## Table of change in volume per atom and density of states near the Fermi level for point defects in crystals that contain aluminium

For 10 point defects in crystals that contain aluminium, the change in volume per atom and density of states near the Fermi level were calculated with PBE. The calculations were run in CP2K, and the results are collected in the table.

```
crystal   crystal structure                                           defect  change in volume (%)  DOS within 0.4 eV of the Fermi level (states/eV per atom)
TiAlCoNi               P4mm                                            25% W                 -2.16                                                      0.815
AlAg                WC type                                         12.5% Pd                 -1.70                                                      0.265
Al2Cu          antifluorite                                           25% Co                 -1.54                                                      0.388
Al3Pt2                P-3m1                       Ni-doped, cell of 30 atoms                 -1.09                                                      0.200
Al3Co            Cu3Au type                                         11.1% Ni                  0.35                                                      0.436
Nb2AlC             P6_3/mmc                                          12.5% B                  0.54                                                      0.370
TiTaAl6              P4/mmm                       Pb-doped, cell of 32 atoms                  2.39                                                      0.304
BaAl2P2            P6_3/mmc                                           25% Ge                  3.23                                                      0.279
Al2CoAg              P4/mmm  25% Ge, −2.4% biaxial strain in the (001) plane                  3.88                                                      0.452
Ta3Al5                 Pmmm                                           20% Sn                  5.60                                                      0.574
```

In this table, change in volume per atom and density of states near the Fermi level do not appear to be related in any clear way. The 3 crystals that contain cobalt have a mean density of states near the Fermi level of 0.568 states/eV per atom, the others one of 0.340 states/eV per atom. The density of states near the Fermi level of TiAlCoNi with 25% W, 0.815 states/eV per atom, is the highest value in the table. At the other end, 0.200 states/eV per atom is obtained for Ni-doped Al3Pt2.